# Computed minimum direct gaps of crystals of four elements

For 15 crystals of four elements, we calculated minimum direct gaps with PBEsol+D3(BJ) as implemented in GPAW 26.7.0, and the results are collected below. The crystal structures had been relaxed beforehand, using r2SCAN. Unlike the other columns, the mean atomic mass needs no calculation, since the formula fixes it.

| crystal | structure | minimum direct gap (eV) | mean atomic mass (u) |
|---|---|---|---|
| GaInAsP | Cm | 0.36 | 73 |
| Al6SbAs4P | P3m1 | 0.55 | 51 |
| SnSbPS6 | R3 | 0.60 | 52 |
| Al2BAsP2 | I-4m2 | 0.84 | 34 |
| Al2InP2N | Imm2 | 0.85 | 41 |
| Zn4Te2SeS | P-42m | 0.87 | 78 |
| ZnCdSn2O6 | R3 | 0.97 | 51 |
| CsLaSn2O6 | P4/mmm | 1.31 | 61 |
| AlGa2As2P | Imm2 | 1.31 | 58 |
| Al2Ga4As3P3 | P1 | 1.37 | 54 |
| Al2GaAs2P | P3m1 | 1.37 | 51 |
| Na2SrPbS4 | I-42m | 1.74 | 59 |
| NaLaSn2O6 | P4/mmm | 2.27 | 50 |
| K2GeSnCl6 | Pm | 3.09 | 48 |
| GaPbBO4 | Pnma | 3.26 | 50 |

Looking at the minimum direct gap, GaPbBO4 sits at the top with 3.26 eV, while GaInAsP is at the bottom with 0.36 eV. The mean atomic mass and the minimum direct gap appear to vary independently across this table. Although ZnCdSn2O6 and GaPbBO4 share nearly the same mean atomic mass, 51 u and 50 u, their minimum direct gaps of 0.97 eV and 3.26 eV are clearly different.